### The substitution energy and change in volume per atom of point defects in crystals that contain niobium from calculation

Listed below are the substitution energy and change in volume per atom of 9 point defects in crystals that contain niobium. All values were calculated with SevenNet-0+D3(BJ) in SevenNet.

| crystal | crystal structure | defect | substitution energy (eV) | change in volume (%) |
|---|---|---|---|---|
| NaLiTaNbO6 | R3 | Ca-doped, cell of 40 atoms | −2.395 | 0.784 |
| NaLiNb2O6 | R3 | F-doped, cell of 40 atoms | −0.768 | 0.283 |
| K2TaNbO6 | R3m | Ti-doped, cell of 40 atoms | 0.218 | −0.592 |
| TaNb2N3 | Cm | Mo-doped, cell of 36 atoms | 1.570 | −0.184 |
| LiNbO2 | P6_3/mmc | Cl-doped, cell of 32 atoms | 2.964 | 1.589 |
| ScNbSi2O8 | I-4m2 | Ga-doped, cell of 36 atoms | 4.650 | 2.265 |
| TaNbO5 | Pm | N-doped, cell of 28 atoms | 4.891 | 0.634 |
| HfNb3O6 | R-3 | As-doped, cell of 40 atoms | 5.806 | 2.304 |
| Sc2TaNbO8 | P2 | Cd-doped, cell of 24 atoms | 7.813 | 3.324 |

Of all entries, Cd-doped Sc2TaNbO8 has the largest change in volume per atom and Ti-doped K2TaNbO6 the smallest change in volume per atom, with 3.324 % and −0.592 %. The crystals with a higher substitution energy mostly also have a larger change in volume per atom. Compared with Ca-doped NaLiTaNbO6, Mo-doped TaNb2N3 has the higher substitution energy (1.570 eV against −2.395 eV), yet its change in volume per atom is smaller, at −0.184 % against 0.784 %. The same holds for N-doped TaNbO5 and Cl-doped LiNbO2: although the substitution energy of N-doped TaNbO5 (4.891 eV) is higher than that of Cl-doped LiNbO2 (2.964 eV), the change in volume per atom of N-doped TaNbO5 (0.634 %) is smaller than that of Cl-doped LiNbO2 (1.589 %).

Defect energies are for neutral defects, with atoms exchanged with the pure elements.